Calculated mean nearest-neighbour distance and band gap of crystals of space group I-42m

Using VASP, the mean nearest-neighbour distance and band gap were calculated at the PBEsol level for 16 crystals of space group I-42m, and the values are summarised in the following table.

| crystal | mean nearest-neighbour distance (Å) | band gap (eV) |
|---|---|---|
| KYPb2O6 | 2.24 | 0.00 |
| ZnBePb2As4 | 2.40 | 0.00 |
| GaCuHg2S4 | 2.35 | 0.00 |
| SrMgTi2O6 | 2.03 | 2.23 |
| AlGaCu2S4 | 2.27 | 0.92 |
| Al2GaInP4 | 2.38 | 1.53 |
| BaCaZr2O6 | 2.19 | 3.72 |
| CsKY2Cd2N4 | 2.44 | 0.22 |
| Ca2GaAgTe4 | 2.75 | 1.19 |
| Zn3CdO4 | 2.00 | 0.20 |
| BaCaTa2O6 | 2.16 | 0.00 |
| BaSrTa2N2O4 | 2.17 | 0.39 |
| Cd4Te2SeS | 2.63 | 0.43 |
| MgZnHg2Se4 | 2.55 | 0.29 |
| CaHfAl2O6 | 1.95 | 3.09 |
| ZnCu2GeS4 | 2.27 | 0.44 |

No clear relationship between the band gap and the mean nearest-neighbour distance is apparent in this table.

It is well established that PBEsol tends to underestimate band gaps relative to measurement.